# Computed density of states near the Fermi level and formation energy for crystals that contain cadmium

For 7 crystals that contain cadmium, the table lists the density of states near the Fermi level and formation energy as computed with rev-vdW-DF2. I ran all calculations in VASP.

```
crystal      structure  DOS within 0.2 eV of the Fermi level (states/eV per atom)  formation energy (eV/atom)
CdCuGe2O4         P4mm                                                       0.25                      −0.880
InCdH2N          P-6m2                                                       0.33                       0.724
CdPbSe2             Cm                                                       0.10                      −0.400
Cd3SnTeSe3        Pmmm                                                       0.20                      −0.400
Cd2Si2Sb3I3         Cm                                                       0.34                      −0.143
CdNiGe2O4           Cm                                                       0.29                      −1.051
CdNiO4            Amm2                                                       0.51                      −0.464
```

CdNiO4 shows the highest density of states near the Fermi level in the table, 0.51 states/eV per atom, while CdPbSe2 shows the lowest, 0.10 states/eV per atom. Within this table, the formation energy and the density of states near the Fermi level appear to be unrelated. The mean density of states near the Fermi level is 0.35 states/eV per atom for the 3 crystals that contain oxygen and 0.24 states/eV per atom for those that do not.